Calculations with PBE in CP2K 2026.2 provided the work function and density of states near the Fermi level of 6 films with (110) faces that contain tellurium, which are presented in the following table. Prior to these calculations, all structures were relaxed with PBEsol.

| crystal | crystal structure | film | work function (eV) | DOS within 0.2 eV of the Fermi level (states/eV per atom) |
|---|---|---|---|---|
| InPb4Te5(110) | I4/mmm | 12.8 Å | 4.2 | 0.2 |
| ZrWTe8(110) | P422 | 13.7 Å | 4.0 | 0.4 |
| Cr3Te4(110) | C2/m | 3.7 Å | 4.5 | 0.4 |
| TaReTe2S2(110) | Imm2 | 15.3 Å | 4.7 | 0.5 |
| ReMoTe2S2(110) | Imm2 | 5.0 Å | 4.7 | 0.5 |
| ReTe2(110) | Pa-3 | 9.2 Å | 4.6 | 0.7 |

The data suggest a general tendency: where the density of states near the Fermi level is higher, the work function is usually larger too. An exception is ReTe2(110). Its density of states near the Fermi level (0.7 states/eV per atom) is higher than that of TaReTe2S2(110) (0.5 states/eV per atom), yet its work function, 4.6 eV, is smaller than the 4.7 eV of TaReTe2S2(110). The highest density of states near the Fermi level in the table belongs to ReTe2(110), with 0.7 states/eV per atom. At the other end of the range lies InPb4Te5(110), with 0.2 states/eV per atom. The 3 crystals that contain rhenium have a mean density of states near the Fermi level of 0.6 states/eV per atom, compared with 0.3 states/eV per atom for the remaining ones.